## Calculated shear modulus and minimum optical phonon frequency of crystals of space group Pm

Calculated values of shear modulus and minimum optical phonon frequency are tabulated for 11 crystals of space group Pm. The method is PET-OMat-S and the program UPET.

| crystal | shear modulus (GPa) | min. optical phonon at Γ (cm⁻¹) |
|---|---|---|
| Sc5Al3N8 | 142.0 | 146.13 |
| HfTi3Si3Ge | 84.9 | 121.39 |
| HfTi7Si7Ge | 88.9 | 102.85 |
| CoNi2PdGe4 | 54.1 | 96.53 |
| Ti3Ni4Si | 54.2 | 95.68 |
| Ta3Ir4MoSi4 | 104.0 | 89.45 |
| HfNi2PtSi4 | 42.1 | 88.56 |
| Al4Pt3Ir | 45.8 | 70.52 |
| Ni4PtGe3 | 23.0 | 69.06 |
| ZrNiPt2Si4 | 32.3 | 61.67 |
| NiPtGe | 23.2 | 32.95 |

Of all the entries, Sc5Al3N8 has the highest shear modulus, at 142.0 GPa. The lowest is that of Ni4PtGe3, at 23.0 GPa. Where the shear modulus is higher, the minimum optical phonon frequency is mostly higher too.

The tendency does not hold for Ta3Ir4MoSi4 and HfTi3Si3Ge. Although Ta3Ir4MoSi4 has the higher shear modulus of the two (104.0 GPa, 84.9 GPa), its minimum optical phonon frequency of 89.45 cm⁻¹ is lower than the 121.39 cm⁻¹ of HfTi3Si3Ge. The 6 crystals that contain nickel have a mean shear modulus of 38.1 GPa. The others average 93.1 GPa. Calculations of this kind do not show whether all of these crystals can be made, and some exist only on paper.